Listed below are 7 point defects in crystals that contain rubidium together with their maximum atomic spin moment and maximum gap near the Fermi level. All values were calculated with PBE using SIESTA 5.4.2. The calculations were done on structures that had previously been relaxed with PBEsol.

```
crystal,crystal structure,defect,max. spin moment of an atom (μB),max. gap near the Fermi level (eV)
RbC2N3,Pbcm,"Rb vacancy, cell of 23 atoms",0.099,4.972
CsRb3H4,Pm-3m,"H vacancy (next to 2 Cs and 4 Rb), cell of 31 atoms",0.135,2.108
Rb4TiSe4,P-43m,"Rb vacancy, cell of 35 atoms",0.259,2.212
RbF,rock salt,"O-doped, cell of 32 atoms",0.902,4.110
RbBr,rock salt,"Rb vacancy, cell of 31 atoms",0.116,4.628
RbMnSb,P4/nmm,"H interstitial, −1.5% biaxial strain in the (001) plane, cell of 25 atoms",4.120,0.383
Rb2MgF4,I4/mmm,"Na-doped, cell of 35 atoms",0.125,6.507
```

Of all crystals in the table, the Rb vacancy in RbC2N3 has the smallest maximum atomic spin moment (0.099 μB) and the H interstitial in RbMnSb the largest (4.120 μB). Crystals with a larger maximum gap near the Fermi level tend to have a smaller maximum atomic spin moment. This does not hold for every pair. O-doped RbF has a larger maximum gap near the Fermi level than the H vacancy in CsRb3H4 (4.110 eV against 2.108 eV), but a larger maximum atomic spin moment (0.902 μB against 0.135 μB).